Calculated values of volume per atom, maximum zone-centre phonon frequency without LO shift, shear modulus and formation energy are tabulated for 9 crystals of space group Amm2. The method is PET-OMat-S and the program UPET 0.3.1.

```
crystal     volume per atom (Å³)  max. phonon at Γ, no LO shift (cm⁻¹)  shear modulus (GPa)  formation energy (eV/atom)
AlGa7Au4                    19.6                                 239.7                18.31                      -0.266
Ca2ZnPt                     24.8                                 202.0                20.63                      -0.662
Co5AuSn2                    14.0                                 235.2                42.73                       0.141
Pd4Pt2Si3                   14.6                                 380.2                50.77                      -0.712
Fe3CoCuPd                   12.3                                 255.8                63.27                       0.041
TiTaAl4                     16.0                                 342.8                70.05                      -0.342
TiAl2CoNi2                  12.6                                 385.9                73.27                      -0.456
Mn3CoNi2P3                  11.3                                 401.7                76.50                      -0.598
Co3Ni5B4                     8.7                                 540.3               104.78                      -0.259
```

On the whole, the maximum zone-centre phonon frequency without LO shift is higher where the shear modulus is higher. Compare Ca2ZnPt with AlGa7Au4: the shear modulus is 20.63 GPa and 18.31 GPa respectively, so Ca2ZnPt has the higher shear modulus, yet its maximum zone-centre phonon frequency without LO shift is lower (202.0 cm⁻¹ against 239.7 cm⁻¹). The 3 crystals that contain nickel have a mean shear modulus of 84.85 GPa. The others average 44.29 GPa. The shear modulus ranges from 18.31 GPa for AlGa7Au4 to 104.78 GPa for Co3Ni5B4.